For 16 crystals of two elements we compute the density of states near the Fermi level and Fermi velocity with SCAN, using VASP 6.6.1, and collect the results in the table below. A relaxation with PBEsol precedes these calculations and fixes the crystal structures. The column of mean atomic masses follows from the formulas and owes nothing to the calculations.

<table>
<tr><th>crystal</th><th>structure</th><th>DOS within 0.2 eV of the Fermi level (states/eV per atom)</th><th>mean Fermi velocity (×10⁵ m/s)</th><th>mean atomic mass (u)</th></tr>
<tr><td>InAg</td><td>C2/m</td><td>0.35</td><td>11.422</td><td>111.3</td></tr>
<tr><td>Fe2N</td><td>P-3m1</td><td>0.69</td><td>3.486</td><td>41.9</td></tr>
<tr><td>AlAg</td><td>P4/nmm</td><td>0.37</td><td>9.168</td><td>67.4</td></tr>
<tr><td>CuS</td><td>P4_2/mmc</td><td>0.38</td><td>6.391</td><td>47.8</td></tr>
<tr><td>VRe3</td><td>Cmmm</td><td>0.80</td><td>5.846</td><td>152.4</td></tr>
<tr><td>TaMo3</td><td>P2/m</td><td>0.41</td><td>7.634</td><td>117.2</td></tr>
<tr><td>PtSe</td><td>zinc blende</td><td>0.81</td><td>6.791</td><td>137.0</td></tr>
<tr><td>FeCo</td><td>R-3m</td><td>0.72</td><td>3.764</td><td>57.4</td></tr>
<tr><td>FeCo</td><td>WC type</td><td>1.64</td><td>2.612</td><td>57.4</td></tr>
<tr><td>HfN</td><td>rock salt</td><td>0.29</td><td>11.237</td><td>96.2</td></tr>
<tr><td>CuW</td><td>P4/nmm</td><td>0.45</td><td>4.400</td><td>123.7</td></tr>
<tr><td>MgCo</td><td>WC type</td><td>0.84</td><td>3.487</td><td>41.6</td></tr>
<tr><td>TaW2</td><td>Fmmm</td><td>0.43</td><td>8.199</td><td>182.9</td></tr>
<tr><td>SmBi</td><td>rock salt</td><td>2.18</td><td>1.965</td><td>179.7</td></tr>
<tr><td>TiAg</td><td>P4/nmm</td><td>0.38</td><td>4.714</td><td>77.9</td></tr>
<tr><td>ScIn3</td><td>Cu3Au type</td><td>0.45</td><td>6.194</td><td>97.4</td></tr>
</table>

The Fermi velocity spans a range from 1.965 ×10⁵ m/s for SmBi to 11.422 ×10⁵ m/s for InAg. On the whole, the density of states near the Fermi level falls as the Fermi velocity rises, although the trend admits exceptions.

Compare PtSe with CuW. The Fermi velocity of PtSe is higher (6.791 ×10⁵ m/s against 4.400 ×10⁵ m/s), while its density of states near the Fermi level is higher (0.81 states/eV per atom against 0.45 states/eV per atom). Likewise, TaW2 reaches a higher Fermi velocity than CuS (8.199 ×10⁵ m/s versus 6.391 ×10⁵ m/s) and still has a higher density of states near the Fermi level, with 0.43 states/eV per atom against 0.38 states/eV per atom. The mean Fermi velocity is 3.287 ×10⁵ m/s among the 3 crystals that contain iron and 6.727 ×10⁵ m/s among the others.